This table collects our revPBE results for the minimum direct gap and mean nearest-neighbour distance of 10 crystals that contain titanium. We run all calculations in SIESTA.

```
crystal	minimum direct gap (eV)	mean nearest-neighbour distance (Å)
TiSiO4 (C2)	3.653	1.716
Ti2GeO6 (C222)	3.597	1.800
TiSiC2 (P6_3mc)	1.283	1.955
TiO2 (rutile)	1.789	1.967
Hf3TiO8 (P-43m)	3.379	2.018
ZrTi2Pb3O9 (Cmmm)	2.176	2.130
BaCaTi2O6 (P4/mmm)	1.983	2.134
Ti2SnPb3O9 (P4/mmm)	1.807	2.162
Ba2ZrTiO6 (Fm-3m)	2.230	2.212
Ba2ZrTiO6 (P4/mmm)	2.242	2.214
```

No clear tendency connects mean nearest-neighbour distance and minimum direct gap in the table.